The table lists volume per atom, elastic constant C11 and formation energy for 12 crystals of space group P-43m. All values were calculated with SevenNet-l3i5 in SevenNet 0.13.0.

| crystal | volume per atom (Å³) | C11 (GPa) | formation energy (eV/atom) |
|---|---|---|---|
| Hf4H7O | 9.529 | 201.1 | -0.726 |
| FeCu3S4 | 19.203 | 52.1 | -0.285 |
| Zn3CdTe4 | 31.191 | 55.0 | -0.474 |
| Na3CaLaSe4 | 32.854 | 50.1 | -1.345 |
| Ge7C | 20.995 | 81.9 | 0.277 |
| GaAl3N4 | 10.893 | 267.0 | -1.204 |
| Mo3SiC4 | 12.118 | 244.7 | 0.411 |
| SiSn3C4 | 14.714 | 193.0 | 0.571 |
| Zr3SiC4 | 15.315 | 171.3 | -0.075 |
| Na3CaLuSe4 | 30.666 | 46.1 | -1.250 |
| Rb4MoS4 | 34.987 | 12.0 | -0.993 |
| B4P3N | 10.176 | 271.3 | -0.299 |

Sorted by volume per atom, the crystals show a mostly falling elastic constant C11. A crystal with a larger volume per atom usually has a lower elastic constant C11. Compare GaAl3N4 and Hf4H7O. For GaAl3N4, the volume per atom is 10.893 Å³, for Hf4H7O it is 9.529 Å³. So the volume per atom of GaAl3N4 is larger. But the elastic constant C11 of GaAl3N4, 267.0 GPa, is higher than that of Hf4H7O, 201.1 GPa. For the 3 crystals that contain silicon, the elastic constant C11 averages 203.0 GPa. For the remaining crystals it averages 115.2 GPa. B4P3N has the highest elastic constant C11 in the table, 271.3 GPa. The lowest elastic constant C11 belongs to Rb4MoS4, with 12.0 GPa.